Minimum direct gap, effective electron mass and mean nearest-neighbour distance of crystals that contain tellurium

Below are the minimum direct gap, effective electron mass and mean nearest-neighbour distance of 9 crystals that contain tellurium. Each value was computed with r2SCAN+D3(BJ) in the unnamed plane-wave code.

\begin{tabular}{lrrrr}
\hline
crystal & structure & minimum direct gap (eV) & electron mass (mₑ) & mean nearest-neighbour distance (Å) \\
\hline
TeH2C10O2F4 & P-1 & 2.9 & 1.103 & 1.326 \\
Al4TeSeS2 & P3m1 & 1.8 & 0.714 & 2.435 \\
WMoTe2S2 & Cm & 1.1 & 0.544 & 2.505 \\
ScAlTe3 & P3m1 & 1.0 & 0.571 & 2.748 \\
Y2Bi2Te3S3 & Pm & 0.9 & 0.423 & 2.800 \\
Ga4TeSeS2 & P3m1 & 0.9 & 0.190 & 2.428 \\
Sc4TeSeC2 & R3m & 0.7 & 0.926 & 2.270 \\
Bi2Te3 & R3m & 0.6 & 0.116 & 3.094 \\
Bi2Sb2Te5Se & Pm & 0.4 & 0.113 & 3.028 \\
\hline
\end{tabular}

- No crystal in the table exceeds the minimum direct gap of TeH2C10O2F4, which is 2.9 eV, and none falls below that of Bi2Sb2Te5Se, which is 0.4 eV.
- Crystals with a larger minimum direct gap tend to have a larger effective electron mass.
- The tendency does not hold for WMoTe2S2 and Sc4TeSeC2. The minimum direct gap of WMoTe2S2, 1.1 eV, is larger than that of Sc4TeSeC2, 0.7 eV, but its effective electron mass, 0.544 mₑ, is smaller than the 0.926 mₑ of Sc4TeSeC2.
- Of the crystals in the table, 3 contain bismuth. Their mean minimum direct gap is 0.6 eV, against 1.4 eV for the remaining crystals.